Table of band gap and volume per atom for crystals of three elements

Below are the band gap and volume per atom of 9 crystals of three elements. All values were calculated with RPBE using ABINIT 10.8.3.

```
crystal                band gap (eV)  volume per atom (Å³)
ScAlN2 (P-6m2)                   1.7                12.045
SrMgF4 (P4/mmm)                  5.8                14.079
YAlN2 (P-6m2)                    0.3                14.402
MoSiGe (I4mm)                    0.0                14.733
Ni2SeS (P-6m2)                   0.0                15.003
Al2PN (P3m1)                     0.0                15.373
TiPtSi (half-Heusler)            0.9                17.371
Al2AsP (P-4m2)                   1.4                22.586
Mg2SeS (P3m1)                    2.8                25.723
```

Of all entries, Mg2SeS has the largest volume per atom, at 25.723 Å³, and ScAlN2 the smallest, at 12.045 Å³. Band gap shows no clear dependence on volume per atom here. A mean volume per atom of 13.940 Å³ is found for the 3 crystals that contain nitrogen, against 18.249 Å³ for the others.